Maximum zone-centre phonon frequency without LO shift, minimum optical phonon frequency, density and mean nearest-neighbour distance across crystals that contain bromine

Let's look at 20 crystals that contain bromine. We use SevenNet with SevenNet-0 to calculate their maximum zone-centre phonon frequency without LO shift, minimum optical phonon frequency, density and mean nearest-neighbour distance, and the table sums them up.

```
crystal,"max. phonon at Γ, no LO shift (cm⁻¹)",min. optical phonon at Γ (cm⁻¹),density (g/cm³),mean nearest-neighbour distance (Å)
Cd2Ge2Br3N3 (R3),646,-25.19,5.697,2.23
Cu2BrCl (Pmc2_1),239,37.28,4.705,2.36
Rb2TeBrF6 (Fm-3m),417,-86.93,3.365,2.43
AlAuAsBr (R3m),303,-42.64,5.996,2.43
Bi4PBrO4 (C2/m),433,-35.62,8.841,2.47
Hg2AsBr (P3m1),128,-71.23,8.044,2.75
Cd2SbBr (P3m1),177,31.07,4.892,2.80
Li4BrCl3 (P4/mmm),333,-167.96,2.446,2.84
Tl3PBr6 (Fm-3m),218,-46.59,5.196,2.88
K3PBr6 (Fm-3m),262,-39.21,2.812,2.90
Rb3PBr6 (Fm-3m),238,-34.97,3.244,2.93
Cs2CuAsBr6 (Fm-3m),160,-92.77,4.574,2.94
Au4BrCl3 (P4/mmm),180,-124.96,10.004,2.95
Cs2LiInBr6 (Fm-3m),170,15.05,4.216,2.98
RbGeBr3 (cubic perovskite),71,-95.32,3.887,3.00
CsRbGe2Br6 (P4/mmm),140,-104.97,4.068,3.00
Cs2InAuBr6 (Fm-3m),138,-68.95,4.999,3.01
Rb2SrCaBr6 (P2_1/c),183,18.40,3.383,3.06
Tl2BrF (P4/mmm),89,-106.95,6.679,3.14
Rb2BaSrBr6 (P2_1/c),131,15.58,3.439,3.19
```

The density runs from 2.446 g/cm³ for Li4BrCl3 up to 10.004 g/cm³ for Au4BrCl3. Knowing the density of a crystal here tells us little about its mean nearest-neighbour distance. Group the 3 crystals that contain gold together, and their mean density comes to 7.000 g/cm³. The rest come to 4.676 g/cm³. Rb2TeBrF6 and Rb2SrCaBr6 have almost the same density, 3.365 g/cm³ and 3.383 g/cm³, but their mean nearest-neighbour distance differs clearly: 2.43 Å against 3.06 Å.

The table lists the phonon frequencies, and a minus sign marks an imaginary one. Any imaginary frequency tells us this form of the structure is unstable.